# Exercise: elastic constant C33, elastic constant C13 and volume per atom of crystals that contain gold

Below are 8 crystals that contain gold. Their elastic constant C33, elastic constant C13 and volume per atom were computed at the MACE-MPA-0 level with MACE.

| crystal | C33 (GPa) | C13 (GPa) | volume per atom (Å³) |
|---|---|---|---|
| AlCu5Au2 (I4/mmm) | 156 | 128 | 13.824 |
| Ni2AuSn (P4/mmm) | 152 | 121 | 14.845 |
| ScNiAu2O4 (P-3m1) | 318 | 79 | 13.200 |
| LaAl7Au3 (R-3c) | 230 | 68 | 18.779 |
| ScAuSn (P6_3/mmc) | 131 | 59 | 20.852 |
| GaIn3Au3Sb (R3m) | 45 | 46 | 23.659 |
| Sr4AuPt3As4 (P6_3/mmc) | 92 | 33 | 24.289 |
| Sr2Au2AsP (P-6m2) | 75 | 30 | 24.369 |

Look at the column for the elastic constant C33. Its largest entry, 318 GPa, is that of ScNiAu2O4. Its smallest entry, 45 GPa, is that of GaIn3Au3Sb. A tendency appears when we sort by the volume per atom. As the volume per atom becomes larger, the elastic constant C33 mostly becomes lower. An example against the trend is LaAl7Au3 compared with AlCu5Au2. With 18.779 Å³ against 13.824 Å³, LaAl7Au3 has the larger volume per atom. Its elastic constant C33, however, is higher: 230 GPa against 156 GPa.